**Young's modulus, Poisson's ratio, bulk modulus and effective electron mass of crystals that contain oxygen: calculated values**

This exercise uses calculated data for 8 crystals that contain oxygen. The table gives Young's modulus, Poisson's ratio, bulk modulus and effective electron mass, obtained with PBEsol in the unnamed plane-wave code.

\begin{tabular}{lrrrr}
\hline
crystal & Young's modulus (GPa) & Poisson's ratio & bulk modulus (GPa) & electron mass (mₑ) \\
\hline
Al2SnO5 (Cmcm) & 211 & 0.30 & 176 & 0.38 \\
SiCO4 (P2) & 182 & 0.21 & 105 & 0.58 \\
In2O3 (R-3c) & 168 & 0.33 & 166 & 0.15 \\
Sr3VO4 (Pm-3m) & 164 & 0.24 & 107 & 1.48 \\
YBiO4 (C2/c) & 155 & 0.31 & 136 & 0.31 \\
MgMoO4 (I4\_1/a) & 41 & 0.43 & 102 & 1.46 \\
CsRb5O6 (Imm2) & 26 & 0.34 & 28 & 0.65 \\
Rb3As5O9 (P31m) & 11 & 0.36 & 14 & 0.63 \\
\hline
\end{tabular}

The highest Poisson's ratio in the table belongs to MgMoO4, at 0.43. The lowest belongs to SiCO4, at 0.21. Next we compare the Poisson's ratio with the Young's modulus. Crystals with a higher Poisson's ratio mostly have a lower Young's modulus. Al2SnO5 and SiCO4 run against this tendency. Although Al2SnO5 has the higher Poisson's ratio (0.30, compared with 0.21 for SiCO4), its Young's modulus of 211 GPa is higher than the 182 GPa of SiCO4.